Crystals of two elements: minimum direct gap and mean nearest-neighbour distance

Calculated with GFN1-xTB in tblite 0.8.0, the minimum direct gap and mean nearest-neighbour distance of 8 crystals of two elements are summarized in the following table. Unlike the other columns, the mean atomic mass is obtained from the formula rather than from the calculations.

| crystal | structure | minimum direct gap (eV) | mean atomic mass (u) | mean nearest-neighbour distance (Å) |
|---|---|---|---|---|
| SiC3 | Pmm2 | 1.0 | 16 | 1.534 |
| Si9Sn | I-4 | 0.8 | 37 | 2.428 |
| SiC | zinc blende | 3.8 | 20 | 1.942 |
| Si3N4 | P6_3/m | 5.2 | 20 | 1.776 |
| Si3Ge2 | R3m | 1.0 | 46 | 2.453 |
| SiGe | C2/m | 0.7 | 50 | 2.446 |
| CuCl | rock salt | 1.8 | 49 | 2.558 |
| ZrS2 | P4_2/nmc | 0.7 | 52 | 2.531 |

Of all entries, CuCl has the largest mean nearest-neighbour distance (2.558 Å) and SiC3 the smallest (1.534 Å). Crystals with a higher mean atomic mass tend to have a larger mean nearest-neighbour distance as well. One departure from this trend involves SiGe and Si3Ge2: although the mean atomic mass of SiGe is higher (50 u versus 46 u), its mean nearest-neighbour distance, 2.446 Å, is smaller than that of Si3Ge2, 2.453 Å.